### Band gap and electron affinity in a set of films with (001) faces

The table gives the band gap and electron affinity of 16 films with (001) faces, all of which I computed at the r2SCAN level using VASP 6.6.1. For the crystal structures, I relied on a prior relaxation performed with PBEsol.

```
crystal,crystal structure,film,band gap (eV),electron affinity (eV)
KCl(001),rock salt,12.5 Å,5.813,0.733
CsBr(001),rock salt,14.4 Å,4.959,0.959
HfO2(001),–,"10 Å, O at the surface",4.121,1.998
NbGaO4(001),C2/m,18.9 Å,3.728,3.477
MgS(001),rock salt,10.4 Å,3.584,2.236
TiO2(001),P2_1/c,4.9 Å,3.176,4.641
CaSe(001),rock salt,11.8 Å,2.596,2.412
Na3Ag2Cl5(001),–,"14 Å, Ag at the surface",2.268,3.705
CaTe(001),rock salt,12.6 Å,2.063,2.824
Na3PTeS3(001),–,"14 Å, Te at the surface",1.997,3.881
TiGeO4(001),P-42_1m,17.6 Å,1.983,4.029
Si(001),diamond,"16.3 Å, H-capped",1.123,3.902
PbTe(001),rock salt,9.7 Å,1.011,3.558
GeO2(001),I4_1/amd,13.7 Å,0.386,6.515
AgF(001),rock salt,7.3 Å,0.355,5.146
Ba2CuP2S2O6(001),–,"13 Å, S at the surface",0.257,6.426
```

- GeO2(001) shows the largest electron affinity in the table, 6.515 eV, while KCl(001) shows the smallest, 0.733 eV.
- In general, the electron affinity is smaller where the band gap is larger, although the trend is not strict.
- Compare TiO2(001) and PbTe(001). The band gap of TiO2(001) is larger (3.176 eV against 1.011 eV), but its electron affinity is larger (4.641 eV against 3.558 eV), contrary to the tendency.
- The mean electron affinity is 4.514 eV for the 6 crystals that contain oxygen and 2.936 eV for those that do not.